Computed mean nearest-neighbour distance and density of states near the Fermi level of selected crystals of three elements

The calculations used LDA+U as implemented in VASP. They were carried out for 10 crystals of three elements. The table gives the resulting mean nearest-neighbour distance and density of states near the Fermi level. The mean atomic mass was taken from the formula. The calculations do not affect it.

```
crystal                mean nearest-neighbour distance (Å)  DOS within 0.2 eV of the Fermi level (states/eV per atom)  mean atomic mass (u)
LiTiO2 (P-3m1)                                      2.0678                                                      0.335                 21.70
MoSO (P4/nmm)                                       2.2385                                                      0.532                 48.00
GeSO (P4/nmm)                                       2.2441                                                      0.512                 40.23
SnSO (P4/nmm)                                       2.3664                                                      0.434                 55.59
LiTiS2 (P-3m1)                                      2.4679                                                      0.464                 29.73
PbSO (P4/nmm)                                       2.4824                                                      0.690                 85.09
LiTiSe2 (P-3m1)                                     2.5930                                                      0.544                 53.19
LiTiTe2 (P-3m1)                                     2.8161                                                      0.280                 77.50
LuPtBi (half-Heusler)                               2.8281                                                      0.060                193.01
DyPtBi (half-Heusler)                               2.8622                                                      2.500                188.85
```

DyPtBi has the highest density of states near the Fermi level of the table, 2.500 states/eV per atom. LuPtBi has the lowest, 0.060 states/eV per atom. Sorting the crystals by mean nearest-neighbour distance does not put them in any clear order of density of states near the Fermi level.